## Crystals of two elements: maximum atomic spin moments

The maximum atomic spin moments given here for 12 crystals of two elements are computed values. They come from MS2 calculations carried out with GPAW. The crystal structures were relaxed beforehand with PBE. The mean atomic mass is not a calculated result. It follows directly from the chemical formula.

| crystal | structure | max. spin moment of an atom (μB) | mean atomic mass (u) |
|---|---|---|---|
| NbFe3 | Fm-3m | 2.786 | 65.11 |
| CrTe | NiAs type | 3.224 | 89.80 |
| NiAu | P4/mmm | 0.816 | 127.83 |
| MnTe | NiAs type | 4.073 | 91.27 |
| GaFe3 | Fm-3m | 2.425 | 59.31 |
| Co2Cu | CdI2 type | 1.744 | 60.47 |
| FeF2 | P4_2/mnm | 3.558 | 31.28 |
| FePd | CsCl type | 3.122 | 81.13 |
| MnPd | P4/mmm | 3.909 | 80.68 |
| CoO | rock salt | 2.398 | 37.47 |
| NbFe | CsCl type | 1.390 | 74.38 |
| CoCu | R-3m | 1.814 | 61.24 |

The maximum atomic spin moment of MnTe is the largest in this set, at 4.073 μB. At the other end, NiAu has a maximum atomic spin moment of 0.816 μB. Within this set, the mean atomic mass does not follow the maximum atomic spin moment in any evident way.